# Calculated band gap, effective hole mass and effective electron mass for crystals of space group Amm2

Here we collect 12 crystals of space group Amm2. For each, the band gap, effective hole mass and effective electron mass were calculated with PBE, using GPAW 26.7.0. Before these calculations, the structures were relaxed with a different method, PBEsol.

| crystal | band gap (eV) | hole mass (mₑ) | electron mass (mₑ) |
|---|---|---|---|
| BaHf2PbO6 | 3.72 | 1.618 | 0.913 |
| VPb2BiO6 | 1.22 | 0.820 | 0.754 |
| SrCaTi2O6 | 2.14 | 1.252 | 0.647 |
| BaZr2PbO6 | 3.49 | 1.430 | 0.636 |
| Hf3SnO8 | 3.08 | 1.491 | 0.539 |
| Mg4H7F | 3.92 | 1.174 | 0.437 |
| MgCdH3F | 1.96 | 0.692 | 0.414 |
| MgZnH3F | 1.68 | 0.657 | 0.412 |
| Cs2CdSnBr5Cl | 0.53 | 0.223 | 0.286 |
| AlGa2InP4 | 1.18 | 0.243 | 0.251 |
| AlIn3P4 | 1.14 | 0.205 | 0.102 |
| In4AsP3 | 0.36 | 0.087 | 0.032 |

There is a general tendency for the effective electron mass to be larger in crystals whose effective hole mass is larger. An exception appears with Hf3SnO8 and VPb2BiO6. The effective electron mass of Hf3SnO8 is smaller (0.539 mₑ, against 0.754 mₑ for VPb2BiO6), even though Hf3SnO8 has the larger effective hole mass (1.491 mₑ, against 0.820 mₑ). Averaged over the 3 crystals that contain indium, the effective electron mass is 0.128 mₑ, compared with 0.560 mₑ for the remaining crystals. The largest effective electron mass in the table belongs to BaHf2PbO6 (0.913 mₑ). The smallest effective electron mass belongs to In4AsP3 (0.032 mₑ).